Density, band gap and formation energy of crystals of space group Fm-3m

Below are 8 crystals of space group Fm-3m. Their density, band gap and formation energy come from calculations with PBE in CP2K. With PBE, the calculated band gap is usually smaller than the measured one.

| crystal | density (g/cm³) | band gap (eV) | formation energy (eV/atom) |
|---|---|---|---|
| KLaHf2O6 | 7.55 | 3.019 | −3.24 |
| Cs2NaLaCl6 | 3.06 | 5.162 | −2.23 |
| K2LuAgCl6 | 3.17 | 3.387 | −1.87 |
| Li6CdCl8 | 2.52 | 4.175 | −1.73 |
| Ba2ZnSeO6 | 6.44 | 0.000 | −1.68 |
| Ca2OsH6 | 4.81 | 2.686 | −0.60 |
| Sr2FeH6 | 3.78 | 1.319 | −0.50 |
| AlRe3 | 16.69 | 0.000 | −0.01 |

The density is highest for AlRe3, at 16.69 g/cm³. It is lowest for Li6CdCl8, at 2.52 g/cm³. In most cases, a larger band gap goes with a lower density. There may be exceptions. Compare KLaHf2O6 with Sr2FeH6. The band gap is larger for KLaHf2O6 (3.019 eV) than for Sr2FeH6 (1.319 eV). But the density of KLaHf2O6 (7.55 g/cm³) is higher than that of Sr2FeH6 (3.78 g/cm³). Of the crystals in the table, 3 contain chlorine. On average, their density is 2.92 g/cm³. For the remaining ones it is 7.85 g/cm³.